# Computed density of states near the Fermi level and surface energy of selected films that contain carbon

Using the unnamed code with r2SCAN, the density of states near the Fermi level and surface energy of 7 films that contain carbon were calculated, and they are listed in the following table.

| crystal | crystal structure | film | DOS within 0.2 eV of the Fermi level (states/eV per atom) | surface energy (J/m²) |
|---|---|---|---|---|
| Si3C(11-20) | R3m | 13.2 Å | 0.20 | 0.9 |
| Ti3MoSi2C6(100) | C2 | 14.5 Å | 0.29 | 1.5 |
| Nb4CN(010) | P2_1/m | 9.3 Å | 0.69 | 3.0 |
| ZrHfC2(11-20) | P-6m2 | 10.0 Å | 0.36 | 3.5 |
| SnGeSiC(11-20) | R3m | 9.4 Å | 0.18 | 1.3 |
| Nb2SbC(11-20) | P6_3/mmc | 5.0 Å | 0.69 | 1.8 |
| Zr2AlC(11-20) | P6_3/mmc | 6.6 Å | 0.61 | 2.0 |

For the 3 crystals that contain silicon, the mean density of states near the Fermi level comes to 0.22 states/eV per atom. The remaining crystals have a mean of 0.59 states/eV per atom. Crystals with a higher surface energy mostly have a higher density of states near the Fermi level as well. An exception is ZrHfC2(11-20), whose surface energy of 3.5 J/m² is higher than that of Nb2SbC(11-20) (1.8 J/m²), while its density of states near the Fermi level, 0.36 states/eV per atom, is lower than that of Nb2SbC(11-20), 0.69 states/eV per atom.